# Computed band gap and electron affinity of films with (100) faces

The table below lists band gap and electron affinity for 8 films with (100) faces. All values were calculated with rev-vdW-DF2 in CP2K 2026.2. Before these calculations, the structures were relaxed with r2SCAN.

```
crystal          crystal structure    film  band gap (eV)  electron affinity (eV)
SrAgSF(100)                 P4/nmm   8.1 Å            0.8                   3.257
BaMgSi(100)                 P4/nmm   4.6 Å            0.3                   2.001
Al4GaSb5(100)                 Imm2   8.7 Å            0.8                   4.130
AlInTl2Se4(100)              I-42m   4.0 Å            1.1                   4.665
In3As2P(100)                 I-4m2   6.4 Å            0.5                   4.527
Ag2HgSiTe4(100)              I-42m  15.7 Å            0.7                   4.700
ZrSe2(100)                  Pca2_1  10.0 Å            0.9                   3.558
Sn4PbTe4Se(100)             I4/mmm   4.4 Å            1.0                   3.767
```

The band gap ranges from 0.3 eV for BaMgSi(100) to 1.1 eV for AlInTl2Se4(100). There is no clear trend between the band gap and the electron affinity here. The 3 crystals that contain selenium have a mean band gap of 1.0 eV. The others average 0.6 eV.